### Comparing density of states near the Fermi level, degree of spin polarisation near the Fermi level and maximum atomic spin moment in crystals that contain carbon

We calculated the density of states near the Fermi level, degree of spin polarisation near the Fermi level and maximum atomic spin moment of 13 crystals that contain carbon with PBE, using GPAW. The results are shown in the table below. We should add that whether every one of these crystals can be made is not something these calculations reveal. Some of them are only on paper.

```
crystal,structure,DOS within 0.2 eV of the Fermi level (states/eV per atom),degree of spin polarisation (%),max. spin moment of an atom (μB)
Mn3InC,Pm-3m,1.081,48,2.0
V3Ga2Fe3C2,P-4m2,0.868,25,1.8
Mn3AsC,Pm-3m,0.840,19,1.0
MnMoCS,P-6m2,0.835,8,2.3
V3C2F,P-4m2,0.833,19,0.6
VInSnC,P3m1,0.707,38,0.7
FeCo2SnC,P4/mmm,0.681,5,1.3
SrCoCO2,P4/mmm,0.655,48,0.8
VC,WC type,0.648,7,0.6
FeCoC2,Pmc2_1,0.542,19,2.1
VTl2CS,P-6m2,0.536,74,1.0
LiMnC2O6,R32,0.479,100,3.8
Hf3CrC2N2,P4mm,0.236,20,2.6
```

In this table, the degree of spin polarisation near the Fermi level and the maximum atomic spin moment do not seem to be related in any clear way. Of all the crystals in the table, LiMnC2O6 has the highest degree of spin polarisation near the Fermi level, at 100 %, and FeCo2SnC has the lowest degree of spin polarisation near the Fermi level, at 5 %.